Below, the minimum direct gaps are listed for 13 crystals that contain gallium. These values were obtained from calculations with LDA in VASP. The crystal structures had been relaxed with PBEsol before these calculations were made. No calculation was needed for the mean atomic mass, since it follows from the formula.

| crystal | structure | minimum direct gap (eV) | mean atomic mass (u) |
|---|---|---|---|
| AlGa3SbAs3 | Pm | 0.21 | 72.8 |
| GaAlAs2 | R3m | 0.68 | 61.6 |
| GaAlAs2 | Cm | 0.93 | 61.6 |
| Cs2GaCuCl6 | P-3m1 | 0.81 | 61.2 |
| GaAl3As4 | Amm2 | 0.97 | 56.3 |
| Al4GaAs5 | I-4 | 1.48 | 55.2 |
| Ga3In2N5 | R3m | 0.21 | 50.9 |
| AlGa2BiO6 | Cm | 2.51 | 47.1 |
| ScGaO3 | R3 | 4.00 | 32.5 |
| ScAlGa2O6 | P1 | 3.22 | 30.7 |
| Sc3GaO6 | R3 | 4.15 | 30.1 |
| AlGaO3 | R-3 | 4.22 | 28.9 |
| AlGaO3 | Cm | 3.25 | 28.9 |

A mean minimum direct gap of 3.56 eV is found for the 6 crystals that contain oxygen, compared with 0.76 eV for the rest. A tendency can be seen for the mean atomic mass to be lower where the minimum direct gap is larger. Against this tendency, GaAlAs2 (Cm) has a larger minimum direct gap than Ga3In2N5 (0.93 eV against 0.21 eV) and still a higher mean atomic mass (61.6 u against 50.9 u).